I used SIESTA 5.4.2 with optB88-vdW to calculate the minimum direct gap, volume per atom and density for 13 crystals of space group C2/m that contain oxygen. The table gives the values I obtained. I added the mean atomic mass for comparison. It is taken from the formula and is not an output of the calculations.

```
crystal     minimum direct gap (eV)  mean atomic mass (u)  volume per atom (Å³)  density (g/cm³)
HfO2                          5.048                  70.2                  14.7              7.9
Sr2HfPbO6                     1.600                  65.7                  14.7              7.4
Sr2HfSnO6                     3.581                  56.8                  13.9              6.8
Sr2SnPbO6                     0.796                  59.7                  14.8              6.7
Sr2ZrHfO6                     3.825                  54.1                  14.0              6.4
Sr2HfTiO6                     2.688                  49.8                  13.0              6.4
AlIn2Cu3O6                    1.105                  45.3                  13.0              5.8
HfTi3O8                       1.880                  37.5                  11.1              5.6
MgGeO3                        2.076                  29.0                  10.6              4.6
ZrO2                          4.474                  41.1                  15.1              4.5
Li5TaO5                       3.808                  26.9                  10.0              4.5
LiCuO2                        0.546                  25.6                   9.6              4.4
TiO2                          2.926                  26.6                  12.1              3.7
```

When I compared the mean atomic mass with the density, a higher mean atomic mass was most of the time linked to a higher density. For ZrO2 and MgGeO3, the relation is reversed. The mean atomic mass of ZrO2 is higher (41.1 u against 29.0 u), but its density is lower (4.5 g/cm³ against 4.6 g/cm³).

I split the table into the 6 crystals that contain hafnium and the rest. The first group has a mean density of 6.8 g/cm³, the second one of 4.9 g/cm³. For TiO2 3.7 g/cm³, ZrO2 4.5 g/cm³, HfO2 7.9 g/cm³, where only one element changes down a group, I found that the density goes up with each step.